We report here the density and density of states near the Fermi level of 8 crystals that contain lanthanum, as calculated at the PBE level in VASP.

| crystal | density (g/cm³) | DOS within 0.2 eV of the Fermi level (states/eV per atom) |
|---|---|---|
| LaTiBi2O6 (R3) | 7.64 | 0.22 |
| La2CdGe (Amm2) | 6.49 | 1.14 |
| LaYAl4 (F-43m) | 4.32 | 0.67 |
| CaLa2CdAg4 (P4/mmm) | 7.07 | 0.80 |
| LaGaCd (P-6m2) | 6.88 | 0.85 |
| La2AlPtSi2 (Imm2) | 6.76 | 0.64 |
| LaMoGe3 (P6_3/mmc) | 7.47 | 0.38 |
| LaRu2P2 (I4/mmm) | 7.52 | 0.54 |

LaTiBi2O6 shows the highest density (7.64 g/cm³) and LaYAl4 the lowest (4.32 g/cm³). A higher density of states near the Fermi level is, on the whole, accompanied by a lower density.

CaLa2CdAg4 and La2AlPtSi2 depart from this pattern: with 0.80 states/eV per atom against 0.64 states/eV per atom, CaLa2CdAg4 has the higher density of states near the Fermi level, yet its density of 7.07 g/cm³ is higher than the 6.76 g/cm³ found for La2AlPtSi2. The same holds for LaGaCd relative to LaYAl4. Although the density of states near the Fermi level of LaGaCd (0.85 states/eV per atom) is higher than that of LaYAl4 (0.67 states/eV per atom), the density of LaGaCd (6.88 g/cm³) is higher than that of LaYAl4 (4.32 g/cm³).